Computed band gap, density and lattice parameter a of crystals with the zinc-blende structure

Listed here are 6 crystals with the zinc-blende structure with their band gap, density and lattice parameter a. These are calculated values, obtained with rev-vdW-DF2 in CP2K, not measurements. Unlike the other columns, the mean atomic mass was not calculated but simply taken from the formula.

| crystal | band gap (eV) | density (g/cm³) | a (Å) | mean atomic mass (u) |
|---|---|---|---|---|
| PbS | 0.7 | 5.325 | 6.6825 | 120 |
| InSb | 0.0 | 5.367 | 6.6401 | 118 |
| GaSb | 0.0 | 5.262 | 6.2246 | 96 |
| InAs | 0.0 | 5.315 | 6.1894 | 95 |
| AlSb | 1.2 | 4.088 | 6.2288 | 74 |
| BSb | 0.8 | 5.958 | 5.2871 | 66 |

Of the crystals listed, BSb has the highest density, at 5.958 g/cm³, and AlSb has the lowest density, at 4.088 g/cm³. For these crystals the lattice parameter a and the density appear unrelated, at least in any way that is clear from the table.